## Computed density and lattice parameter a of crystals with the antifluorite structure that contain oxygen

The table summarizes the density and lattice parameter a computed for 6 crystals with the antifluorite structure that contain oxygen, using the PBE method as implemented in VASP. Unlike the other quantities, the mean atomic mass is fixed by the chemical formula and requires no calculation.

| crystal | density (g/cm³) | mean atomic mass (u) | a (Å) |
|---|---|---|---|
| In2O | 6.2 | 82 | 6.411 |
| La2O | 7.5 | 98 | 6.375 |
| Hg2O | 12.1 | 139 | 6.112 |
| Cu2O | 6.9 | 48 | 5.170 |
| Ni2O | 6.9 | 44 | 5.051 |
| Li2O | 2.0 | 10 | 4.613 |

The densities range from 2.0 g/cm³ for Li2O to 12.1 g/cm³ for Hg2O. Crystals with a higher density tend to show a higher mean atomic mass as well. One counterexample is found in Ni2O, whose density is higher than that of In2O (6.9 g/cm³ against 6.2 g/cm³) while its mean atomic mass is lower (44 u against 82 u). The volume per atom of In2O, 22.0 Å³, exceeds that of Ni2O, 10.7 Å³, and this is why In2O is the less dense crystal even though its atoms are heavier.